The ionisation energy, minimum direct gap and electron affinity of 14 sheets that contain tellurium were calculated with PBEsol+D3(BJ) in GPAW 26.7.0, and the results are collected in the following table. We start from structures that had already been relaxed with PBE+D3(BJ).

```json
[
  {"crystal": "TeO2", "form": "2 layers", "ionisation energy (eV)": 5.51, "minimum direct gap (eV)": 2.210, "electron affinity (eV)": 3.310},
  {"crystal": "GaTe", "form": "4 layers", "ionisation energy (eV)": 4.40, "minimum direct gap (eV)": 0.866, "electron affinity (eV)": 4.032},
  {"crystal": "InCuTe2", "form": "2 layers", "ionisation energy (eV)": 4.29, "minimum direct gap (eV)": 0.443, "electron affinity (eV)": 3.843},
  {"crystal": "Bi2Te3", "form": "single layer", "ionisation energy (eV)": 5.24, "minimum direct gap (eV)": 1.288, "electron affinity (eV)": 4.187},
  {"crystal": "Bi2TeSe2", "form": "2 layers", "ionisation energy (eV)": 5.34, "minimum direct gap (eV)": 0.700, "electron affinity (eV)": 4.650},
  {"crystal": "Ga3Te2Se", "form": "2 layers", "ionisation energy (eV)": 5.07, "minimum direct gap (eV)": 1.343, "electron affinity (eV)": 3.827},
  {"crystal": "GaTeCl", "form": "3 layers", "ionisation energy (eV)": 6.29, "minimum direct gap (eV)": 2.195, "electron affinity (eV)": 4.091},
  {"crystal": "Bi4Sb2Te9", "form": "single layer", "ionisation energy (eV)": 5.02, "minimum direct gap (eV)": 1.121, "electron affinity (eV)": 4.150},
  {"crystal": "Bi2Sb2Te3S3", "form": "single layer", "ionisation energy (eV)": 5.35, "minimum direct gap (eV)": 1.119, "electron affinity (eV)": 4.601},
  {"crystal": "Sb2Te2O", "form": "single layer", "ionisation energy (eV)": 4.47, "minimum direct gap (eV)": 1.032, "electron affinity (eV)": 3.541},
  {"crystal": "InTe", "form": "single layer", "ionisation energy (eV)": 5.51, "minimum direct gap (eV)": 1.613, "electron affinity (eV)": 3.946},
  {"crystal": "BiSb3Te6", "form": "2 layers", "ionisation energy (eV)": 4.80, "minimum direct gap (eV)": 0.424, "electron affinity (eV)": 4.412},
  {"crystal": "Sb2Te3", "form": "2 layers", "ionisation energy (eV)": 4.53, "minimum direct gap (eV)": 0.441, "electron affinity (eV)": 4.117},
  {"crystal": "Bi3SbTe6", "form": "single layer", "ionisation energy (eV)": 5.25, "minimum direct gap (eV)": 1.121, "electron affinity (eV)": 4.385}
]
```

Of all the crystals in the table, TeO2 has the largest minimum direct gap, 2.210 eV, and BiSb3Te6 the smallest, 0.424 eV. There is a general tendency for the minimum direct gap to be larger in crystals whose ionisation energy is higher, even if not every pair follows it. Bi2TeSe2 and Bi4Sb2Te9 go against this tendency. Bi2TeSe2 has the higher ionisation energy (5.34 eV against 5.02 eV), yet its minimum direct gap is smaller: 0.700 eV against 1.121 eV.